We calculated the transverse speed of sound, elastic constant C44 and mean nearest-neighbour distance of 13 crystals that contain strontium with PBEsol in VASP, and the table collects the results.

```
crystal       structure  transverse speed of sound (km/s)  C44 (GPa)  mean nearest-neighbour distance (Å)
KSr2AsBr2         P-6m2                               1.9         12                               3.1714
SrLiIn3P4         P-43m                               1.8         13                               2.5616
SrTe          rock salt                               2.1         15                               3.3074
SrTl          CsCl type                               1.5         26                               3.4849
SrHCl            P4/nmm                               2.7         28                               2.6552
SrZn2P2           P-3m1                               3.1         34                               2.5514
SrPt2       cubic Laves                               2.1         69                               2.9001
BaSrZr2O6        P4/mmm                               4.1         78                               2.2439
BaSr2Hf3O9       P4/mmm                               3.7         85                               2.2197
SrTi2SnO6        P4/mmm                               4.3        100                               2.1088
SrCaTi2O6        P4/mmm                               5.0        102                               2.0942
Sr2GaSbO6         Fm-3m                               3.9        106                               2.1314
Sr2NbAlO6         Fm-3m                               4.5        120                               2.0827
```

SrTl has the largest mean nearest-neighbour distance in the table, 3.4849 Å, and Sr2NbAlO6 the smallest, 2.0827 Å. A higher transverse speed of sound tends to go with a smaller mean nearest-neighbour distance in this table. SrTe and SrLiIn3P4 go against this tendency: SrTe has the higher transverse speed of sound (2.1 km/s against 1.8 km/s), yet its mean nearest-neighbour distance, 3.3074 Å, is larger than that of SrLiIn3P4, 2.5616 Å.